Listed here are 10 crystals of space group Pm that contain nitrogen together with their effective electron mass and minimum direct gap. The calculations used mBJ as implemented in VASP. Geometries come from a prior relaxation with PBE.

\begin{tabular}{lrr}
\hline
crystal & electron mass (mₑ) & minimum direct gap (eV) \\
\hline
AlGa3In2N6 & 0.19 & 1.52 \\
YAlGa2N4 & 0.26 & 3.00 \\
Al2GaInN4 & 0.28 & 2.58 \\
YAl2InN4 & 0.29 & 2.64 \\
ScAlGa2N4 & 0.29 & 3.63 \\
YGa2BN4 & 0.31 & 3.09 \\
ScAl2InN4 & 0.33 & 3.13 \\
Al2InBN4 & 0.33 & 2.88 \\
ScAl2GaN4 & 0.37 & 4.43 \\
ScGa2BN4 & 0.46 & 3.61 \\
\hline
\end{tabular}

Effective electron mass ranges from 0.19 mₑ for AlGa3In2N6 up to 0.46 mₑ for ScGa2BN4. As a rule, the entries with a larger minimum direct gap are also those with a larger effective electron mass.

ScAlGa2N4 and Al2InBN4 go against this: ScAlGa2N4 has the larger minimum direct gap of the two (3.63 eV against 2.88 eV), yet its effective electron mass is smaller, 0.29 mₑ against 0.33 mₑ. ScAlGa2N4 and ScGa2BN4 match closely in minimum direct gap (3.63 eV, 3.61 eV) and still differ clearly in effective electron mass (0.29 mₑ, 0.46 mₑ).